# Computed maximum atomic spin moment and band gap for crystals that contain lithium

This table brings together 8 crystals that contain lithium and their maximum atomic spin moment and band gap. The numbers come from r2SCAN calculations run in the unnamed code. The atomic positions and cell shapes were relaxed in advance, using PBE. The mean atomic mass is included for reference and follows from the formula alone.

| crystal | structure | mean atomic mass (u) | max. spin moment of an atom (μB) | band gap (eV) |
|---|---|---|---|---|
| Li2TiCoO4 | C2/m | 23.08 | 2.55 | 0.680 |
| Li2Mn3NiO8 | R-3m | 26.10 | 2.57 | 0.726 |
| Li2TiCoO4 | P-1 | 23.08 | 2.51 | 0.869 |
| Li2Mn3CoO8 | R-3m | 26.12 | 2.33 | 0.000 |
| Ba3LiRu2O9 | P6_3/mmc | 51.00 | 1.22 | 0.000 |
| LiMn4CuS8 | F-43m | 39.05 | 3.34 | 0.000 |
| Li2Mn3CuO8 | R-3m | 26.45 | 2.51 | 0.000 |
| Li4MnCo3O8 | R-3m | 24.22 | 2.85 | 0.000 |

The maximum atomic spin moment ranges from 1.22 μB for Ba3LiRu2O9 up to 3.34 μB for LiMn4CuS8. Knowing the mean atomic mass of a crystal here tells you little about its maximum atomic spin moment. The mean maximum atomic spin moment is 2.72 μB among the 5 crystals that contain manganese, compared with 2.09 μB among the rest.